**Calculated work function and surface energy of films with (100) faces that contain silicon**

Below are 13 films with (100) faces that contain silicon with their work function and surface energy. The values come from calculations with PBE, run in VASP.

```json
[
  {"crystal": "Si2Ge3Pb(100)", "crystal structure": "I-4m2", "film": "8.2 Å", "work function (eV)": 4.5, "surface energy (J/m²)": 0.7},
  {"crystal": "LaPt2SiGe(100)", "crystal structure": "P4/nmm", "film": "8.7 Å", "work function (eV)": 4.0, "surface energy (J/m²)": 1.1},
  {"crystal": "LaNiSi(100)", "crystal structure": "I4_1md", "film": "8.4 Å", "work function (eV)": 3.2, "surface energy (J/m²)": 1.3},
  {"crystal": "NiPdSi2(100)", "crystal structure": "Pmn2_1", "film": "3.4 Å", "work function (eV)": 4.7, "surface energy (J/m²)": 1.4},
  {"crystal": "ZrNiSi2(100)", "crystal structure": "Pmn2_1", "film": "3.9 Å", "work function (eV)": 4.3, "surface energy (J/m²)": 1.5},
  {"crystal": "Zr2Si3Ge(100)", "crystal structure": "C2", "film": "6.7 Å", "work function (eV)": 4.0, "surface energy (J/m²)": 1.6},
  {"crystal": "HfTiSi3Ge(100)", "crystal structure": "C2", "film": "6.5 Å", "work function (eV)": 4.1, "surface energy (J/m²)": 1.7},
  {"crystal": "Ru2SiGe(100)", "crystal structure": "P2_1", "film": "9.6 Å", "work function (eV)": 4.6, "surface energy (J/m²)": 1.8},
  {"crystal": "ZrTiSi2(100)", "crystal structure": "Pmn2_1", "film": "3.7 Å", "work function (eV)": 4.0, "surface energy (J/m²)": 1.9},
  {"crystal": "HfTiSi2(100)", "crystal structure": "Pmn2_1", "film": "3.7 Å", "work function (eV)": 4.1, "surface energy (J/m²)": 1.9},
  {"crystal": "LuRu2Si2(100)", "crystal structure": "I4/mmm", "film": "6.2 Å", "work function (eV)": 4.4, "surface energy (J/m²)": 2.2},
  {"crystal": "ZrTiPt2Si2(100)", "crystal structure": "Pmn2_1", "film": "7.7 Å", "work function (eV)": 4.5, "surface energy (J/m²)": 2.2},
  {"crystal": "ZrSi(100)", "crystal structure": "Pnma", "film": "14.0 Å", "work function (eV)": 2.6, "surface energy (J/m²)": 2.3}
]
```

No clear tendency connects the surface energy with the work function in these crystals. The 5 crystals that contain germanium have a mean surface energy of 1.4 J/m². The others have a mean of 1.8 J/m².